Calculated density of states near the Fermi level and work function of films with (11-20) faces that contain tin

The table lists density of states near the Fermi level and work function for 9 films with (11-20) faces that contain tin, calculated with PBEsol in VASP.

```
crystal,crystal structure,film,DOS within 0.2 eV of the Fermi level (states/eV per atom),work function (eV)
CuSn(11-20),NiAs type,4.1 Å,0.54,4.57
InCuAgSn(11-20),P3m1,4.3 Å,0.72,4.30
Ti2Sn(11-20),P6_3/mmc,9.4 Å,0.95,4.35
SnTeSe(11-20),P3m1,10.3 Å,0.45,4.83
Si6SnC(11-20),R3m,7.5 Å,0.21,4.52
LiGaSnAs2(11-20),–,"8 Å, Ga at the surface",0.28,4.49
Ge4SnC(11-20),P3m1,5.8 Å,0.22,4.29
LiCdSn(11-20),P6_3/mmc,9.6 Å,0.33,4.10
SiSn(11-20),NiAs type,5.7 Å,0.55,4.46
```

Sorting by work function leaves the density of states near the Fermi level without a clear pattern. Work function barely separates InCuAgSn(11-20) from Ge4SnC(11-20) (4.30 eV, 4.29 eV). Density of states near the Fermi level does: 0.72 states/eV per atom against 0.22 states/eV per atom. The work function is largest for SnTeSe(11-20), at 4.83 eV, and smallest for LiCdSn(11-20), at 4.10 eV.